### Numerical results for crystals of three elements: densities of states near the Fermi level

The following table holds the densities of states near the Fermi level of 8 crystals of three elements. The values come from calculations in FLEUR with WC. All calculations start from structures relaxed earlier with PBEsol. The column of mean atomic mass is derived from the formula alone.

| crystal | structure | mean atomic mass (u) | DOS within 0.2 eV of the Fermi level (states/eV per atom) |
|---|---|---|---|
| LaRhGe3 | I4mm | 91.9 | 0.33 |
| Co3InN | Pm-3m | 61.1 | 0.64 |
| AgAu4Sn | P-6m2 | 169.1 | 0.23 |
| ZrPtSi2 | Pmc2_1 | 85.6 | 0.50 |
| Mn3Pt2Mo3 | P-6m2 | 105.4 | 0.97 |
| Al2CuAg2 | I4/mmm | 66.7 | 0.20 |
| TaGaRu2 | Heusler | 113.2 | 0.05 |
| Zr4C3N | R-3m | 51.9 | 0.17 |

The density of states near the Fermi level and the mean atomic mass appear unrelated in these data. Mn3Pt2Mo3 shows the highest density of states near the Fermi level in the table, 0.97 states/eV per atom. The lowest density of states near the Fermi level, 0.05 states/eV per atom, belongs to TaGaRu2.